What follows is a table of 7 films that contain scandium with their ionisation energy, electron affinity and band gap. None of the values is measured. All were calculated at the r2SCAN level using the unnamed code. Before these calculations, the structures had been relaxed with a different method, PBE.

```
crystal          crystal structure   film  ionisation energy (eV)  electron affinity (eV)  band gap (eV)
RbScO2(11-20)             P6_3/mmc  6.6 Å                   3.495                    0.60          2.896
Sc3Al2N5(010)                 Immm  8.9 Å                   4.023                    2.77          1.252
ScAlGaN3(010)                 C2/c  4.6 Å                   4.207                    3.13          1.075
ScInN2(11-20)                 R-3m  6.5 Å                   4.421                    4.17          0.246
Sc2GeTe3Se(100)               Imm2  8.7 Å                   4.791                    4.14          0.653
ScAlIn2N4(010)                  Cm  5.2 Å                   4.804                    3.79          1.017
Na3ScCl6(010)               P2_1/c  7.2 Å                   7.372                    3.27          4.104
```

The electron affinity spans from 0.60 eV for RbScO2(11-20) up to 4.17 eV for ScInN2(11-20). If we compare the electron affinity with the band gap, the one generally rises as the other falls, though not in every case. The tendency does not always hold. For Na3ScCl6(010) the electron affinity is 3.27 eV, for Sc3Al2N5(010) it is 2.77 eV. The band gap of Na3ScCl6(010) is 4.104 eV, which is larger than the 1.252 eV of Sc3Al2N5(010).